Chlorine-doped crystals and their calculated substitution energy and maximum gap near the Fermi level

The table below lists the substitution energy and maximum gap near the Fermi level of 10 chlorine-doped crystals, all of which were calculated with r2SCAN in VASP 6.6.1.

```
crystal	crystal structure	defect	substitution energy (eV)	max. gap near the Fermi level (eV)
ZnCu2GeS4	Pmn2_1	Cl-doped, cell of 32 atoms	0.641	0.42
BAs	zinc blende	Cl-doped, cell of 54 atoms	4.403	0.55
MgSb2O6	P4_2/mnm	Cl-doped, cell of 36 atoms	4.576	1.50
Zr3Hf2S10	–	Cl-doped, sheet, cell of 30 atoms	-0.200	1.64
Na2Zn2O3	P4_32_12	Cl-doped, cell of 28 atoms	2.299	1.73
MgZnTe2	P-4m2	Cl-doped, cell of 32 atoms	0.610	1.96
BN	wurtzite	Cl-doped, cell of 72 atoms	13.741	4.38
AlN	wurtzite	Cl-doped, cell of 72 atoms	8.742	4.47
Al2GaF9	Cmmm	Cl-doped, cell of 24 atoms	4.036	5.37
CaF2	fluorite	Cl-doped, cell of 48 atoms	3.531	7.09
```

Sorting the crystals by maximum gap near the Fermi level does not bring their substitution energy into any recognizable order. At the upper end of the maximum gap near the Fermi level values stands Cl-doped CaF2 with 7.09 eV, and at the lower end stands Cl-doped ZnCu2GeS4 with 0.42 eV. All defects considered are neutral, with energies given for atoms exchanged with the pure elements.